We ran PBE calculations in VASP on 11 crystals that contain carbon, and the table shows the resulting densities. Note on the columns: the mean atomic mass follows from the formula alone and does not depend on the calculations.

| crystal | structure | density (g/cm³) | mean atomic mass (u) |
|---|---|---|---|
| Si3GeC4 | P-43m | 3.90 | 25.62 |
| As2CO3 | P6/mmm | 4.46 | 34.98 |
| Zr3CN3 | Pm-3m | 5.77 | 46.81 |
| NbC7 | P-3m1 | 3.02 | 22.12 |
| ErInC | P4/mmm | 8.71 | 98.03 |
| C3N2 | P-6m2 | 3.06 | 12.81 |
| HfC | WC type | 12.02 | 95.25 |
| AlC | rock salt | 3.33 | 19.50 |
| Ca3C | Cu3Au type | 2.37 | 33.06 |
| Ti2WC3 | P-3m1 | 8.52 | 52.60 |
| BC | zinc blende | 2.79 | 11.41 |

The density and the mean atomic mass broadly move together here, with a higher density typically paired with a higher mean atomic mass. C3N2 and Ca3C break the pattern: C3N2 has the higher density of the two (3.06 g/cm³ versus 2.37 g/cm³), and still its mean atomic mass (12.81 u) is lower than that of Ca3C (33.06 u). The atoms of Ca3C weigh more on average than those of C3N2, yet Ca3C is less dense. This is because each atom occupies 23.2 Å³, against 6.9 Å³ in C3N2, and density is mean atomic mass over volume per atom.